## Computed band gaps across crystals that contain oxygen

This table summarizes band gaps of 11 crystals that contain oxygen, as computed at the PBE level with Quantum ESPRESSO 7.5. Geometry relaxation had been carried out with r2SCAN before these calculations. The formula alone determines the mean atomic mass listed in the table.

| crystal | mean atomic mass (u) | band gap (eV) |
|---|---|---|
| Sr2HfRuO6 (P4/mbm) | 55.1 | 0.000 |
| AgNO3 (R-3c) | 34.0 | 0.000 |
| ZrSiGe2O8 (Cmmm) | 32.7 | 2.268 |
| SrAl2SnO6 (R32) | 35.6 | 0.764 |
| Hg2O (Pn-3m) | 139.1 | 0.000 |
| VPO5 (C2/c) | 23.1 | 1.315 |
| Ba3HfSn2O9 (P-3m1) | 64.8 | 2.552 |
| HfTiSi2O8 (Pmmm) | 34.2 | 1.577 |
| SnO2 (Pccn) | 50.2 | 0.625 |
| SbO2 (C2/c) | 51.3 | 2.353 |
| ZrO2 (P2_1/c) | 41.1 | 3.660 |

We see no systematic dependence of mean atomic mass on band gap here.

Compared with measurements, PBE usually gives band gaps that are too small.